Point defects in crystals that contain bismuth: change in volume per atom and distance to the site's neighbours

For 9 point defects in crystals that contain bismuth, we calculated the change in volume per atom and distance to the site's neighbours. The calculations used MACE-MPA-0+D3(BJ) and were carried out in MACE 0.3.16.

| crystal | crystal structure | defect | change in volume (%) | mean distance to neighbours (Å) |
|---|---|---|---|---|
| Pt2Bi2O7 | Fd-3m | As-doped, cell of 44 atoms | −0.9 | 2.4204 |
| AlGaBiAs | I2_12_12_1 | 25% Si, +2% biaxial strain in the (001) plane | −0.7 | 2.5743 |
| BiI | C2/m | S-doped, cell of 24 atoms | −2.4 | 2.6328 |
| Bi3Te2Se | P3m1 | 25% S | −0.7 | 2.8252 |
| BiSb2Te3 | P3m1 | Cl-doped, cell of 36 atoms | −0.3 | 2.9862 |
| BiSbTe2 | P3m1 | Pb-doped, cell of 36 atoms | 0.5 | 3.0331 |
| BiSbTe2Se | R3m | 25% Sn, +2.4% biaxial strain in the (0001) plane | 0.0 | 3.0446 |
| La3Au3Bi4 | I-43d | Cd-doped, cell of 40 atoms | 0.5 | 3.0836 |
| Bi2SeO2 | I4/mmm | As-doped, cell of 25 atoms | 0.0 | 3.5381 |

- The distance to the site's neighbours spans a range from 2.4204 Å for As-doped Pt2Bi2O7 to 3.5381 Å for As-doped Bi2SeO2.
- In most cases, the crystals with the larger distance to the site's neighbours also show the larger change in volume per atom.
- Compare As-doped Bi2SeO2 with Pb-doped BiSbTe2. The distance to the site's neighbours is 3.5381 Å for As-doped Bi2SeO2 and 3.0331 Å for Pb-doped BiSbTe2. The change in volume per atom is 0.0 % for As-doped Bi2SeO2 and 0.5 % for Pb-doped BiSbTe2. So As-doped Bi2SeO2 has the larger distance to the site's neighbours but the smaller change in volume per atom.
- The mean distance to the site's neighbours comes to 3.1360 Å for the 3 crystals that contain selenium. It comes to 2.7884 Å for all the others.